Below are 13 oxygen-doped crystals with their substitution energy and distance to the site's neighbours. All values were calculated in MACE at the MACE-MPA-0 level.

| crystal | crystal structure | defect | substitution energy (eV) | mean distance to neighbours (Å) |
|---|---|---|---|---|
| ZrSiS | P4/nmm | O-doped, cell of 24 atoms | -0.774 | 2.58 |
| B6PN5 | Cm | O-doped, cell of 36 atoms | -0.925 | 1.72 |
| CuCSN | P6_3mc | O-doped, cell of 32 atoms | -1.136 | 1.18 |
| Zr4HfN5 | Immm | O-doped, cell of 30 atoms | -1.539 | 2.38 |
| Zr5HfN6 | Pmmm | O-doped, cell of 24 atoms | -1.552 | 2.39 |
| Ta4N5 | I4/m | O-doped, cell of 36 atoms | -1.602 | 2.26 |
| Ti2CN | I4_1/amd | O-doped, cell of 32 atoms | -1.922 | 2.19 |
| Al2PN | P3m1 | O-doped, cell of 36 atoms | -2.062 | 2.22 |
| B2PN | Cm | O-doped, cell of 32 atoms | -2.335 | 1.90 |
| Al3BAs4 | P3m1 | O-doped, cell of 32 atoms | -2.515 | 2.08 |
| ZrNb3C4 | R-3m | O-doped, cell of 32 atoms | -2.545 | 2.36 |
| AlGaPN | Pm | O-doped, cell of 32 atoms | -2.701 | 2.21 |
| Sc2GaN3 | Immm | O-doped, cell of 30 atoms | -3.401 | 2.29 |

The substitution energy does not follow the distance to the site's neighbours in any obvious way across these crystals.